The mean nearest-neighbour distance and density of crystals that contain tantalum

This table collects 6 crystals that contain tantalum together with their mean nearest-neighbour distance and density. The values come from calculations with LDA, run in Quantum ESPRESSO 7.5. You do not need a calculation for the mean atomic mass: it comes straight from the formula.

| crystal | mean nearest-neighbour distance (Å) | density (g/cm³) | mean atomic mass (u) |
|---|---|---|---|
| Ta2VCN2 (Amm2) | 1.9821 | 11.721 | 75.48 |
| Rb3TaO8 (I-42m) | 1.8342 | 5.127 | 47.11 |
| TaP2 (C2/m) | 2.4313 | 8.787 | 80.97 |
| Ta2NbC3 (Ima2) | 2.1388 | 11.616 | 81.81 |
| TaAgO3 (R-3c) | 2.0445 | 9.617 | 67.36 |
| TaWO4 (Cmmm) | 1.9791 | 10.674 | 71.46 |

As a general tendency, the mean atomic mass is higher where the mean nearest-neighbour distance is larger. The trend is not followed by TaP2 and Ta2NbC3. The mean nearest-neighbour distance of TaP2 is larger (2.4313 Å, against 2.1388 Å for Ta2NbC3), while the mean atomic mass of TaP2, at 80.97 u, is lower than the 81.81 u of Ta2NbC3.